**Mean nearest-neighbour distance and density of crystals of space group P4/mmm that contain selenium, calculated values**

The table lists the mean nearest-neighbour distance and density of 9 crystals of space group P4/mmm that contain selenium, calculated with PBEsol in Quantum ESPRESSO. The mean atomic mass is not a calculated result but follows directly from the chemical formula.

```
crystal     mean nearest-neighbour distance (Å)  mean atomic mass (u)  density (g/cm³)
Ba2TeSe                                  3.3842                   120            5.152
BaPbSe2                                  3.1716                   126            6.527
SrPbSe2                                  3.0750                   113            6.453
CaPbSe2                                  2.9966                   101            6.237
SrMgSe2                                  2.9484                    67            4.369
MgPbSe2                                  2.9205                    97            6.475
KLaHf2Se6                                2.7689                   101            6.157
BaLi4Se2I2                               2.7309                    64            3.659
Sc2SeN                                   2.4923                    46            4.887
```

As a rule, though not without exception, the crystals with a larger mean nearest-neighbour distance also show a higher mean atomic mass. The tendency does not hold for SrMgSe2 and KLaHf2Se6. Although SrMgSe2 has a larger mean nearest-neighbour distance (2.9484 Å, against 2.7689 Å for KLaHf2Se6), its mean atomic mass of 67 u is lower than the 101 u of KLaHf2Se6. In terms of mean nearest-neighbour distance, Ba2TeSe (3.3842 Å) and Sc2SeN (2.4923 Å) mark the two ends of the range. The mean nearest-neighbour distance increases monotonically along the series MgPbSe2 2.9205 Å, CaPbSe2 2.9966 Å, SrPbSe2 3.0750 Å, BaPbSe2 3.1716 Å, in which only one element changes down its group.